Calculated values (HSE06, VASP) of the maximum atomic spin moment and maximum gap near the Fermi level are tabulated for 8 point defects in crystals that contain titanium. Geometries: relaxed earlier with r2SCAN.

```
crystal    crystal structure                        defect  max. spin moment of an atom (μB)  max. gap near the Fermi level (eV)
TiO2                    Pnma                      6.25% Sb                             0.354                               3.418
TiAl2O5                 Cmcm    Cd-doped, cell of 48 atoms                             0.231                               3.447
SrTiO3      cubic perovskite    Si-doped, cell of 40 atoms                             0.490                               3.280
TiPN3                   Amm2    Fe-doped, cell of 30 atoms                             3.319                               1.393
BaTiO3                   R3m    Rb-doped, cell of 45 atoms                             0.051                               3.778
TiGeO4                  Cmmm                         25% N                             0.612                               2.141
TiCd2SnO6                 R3  Ti vacancy, cell of 39 atoms                             0.675                               1.547
TiVO3                    R3c                        25% Pb                             2.516                               1.131
```

Where the maximum gap near the Fermi level is larger, the maximum atomic spin moment is mostly smaller. An exception is Fe-doped TiPN3: its maximum gap near the Fermi level is larger than that of TiVO3 with 25% Pb (1.393 eV against 1.131 eV), yet its maximum atomic spin moment is larger (3.319 μB against 2.516 μB). Maximum gap near the Fermi level: maximum for Rb-doped BaTiO3 (3.778 eV), minimum for TiVO3 with 25% Pb (1.131 eV).